Point defects in crystals that contain phosphorus: calculated distance to the site's neighbours and change in volume per atom

Here are the distance to the site's neighbours and change in volume per atom I got for 9 point defects in crystals that contain phosphorus. All values were calculated in tblite 0.8.0 with GFN1-xTB.

| crystal | crystal structure | defect | mean distance to neighbours (Å) | change in volume (%) |
|---|---|---|---|---|
| Al2Ga2As3P | P-4m2 | C-doped, cell of 32 atoms | 2.073 | -2.890 |
| Al7As5P2 | R3m | Be-doped, cell of 42 atoms | 2.301 | -1.471 |
| Ga4As3P | R3m | Zn-doped, −0.5% biaxial strain in the (0001) plane, cell of 32 atoms | 2.507 | 0.276 |
| GaInAsP | P3m1 | 25% Si | 2.538 | 1.204 |
| AlGa4As2P3 | Imm2 | 25% Ge | 2.543 | 1.283 |
| Al3GaAs2P2 | Cm | Cd-doped, cell of 32 atoms | 2.677 | 2.039 |
| Al4Ga2AsP5 | Cm | Pb-doped, cell of 36 atoms | 2.736 | 2.595 |
| Ga2AsP | Cm | 25% Se, −0.75% biaxial strain in the (11-20) plane | 2.565 | 3.572 |
| Al2InAsP2 | P3m1 | 25% Se | 2.587 | 4.611 |

Crystals with a larger change in volume per atom mostly had a larger distance to the site's neighbours as well. One exception was Ga2AsP with 25% Se: its change in volume per atom was larger than that of Cd-doped Al3GaAs2P2 (3.572 % against 2.039 %), yet its distance to the site's neighbours was smaller (2.565 Å against 2.677 Å). Of all the crystals in the table, Al2InAsP2 with 25% Se came out with the largest change in volume per atom, 4.611 %, while C-doped Al2Ga2As3P came out with the smallest change in volume per atom, -2.890 %.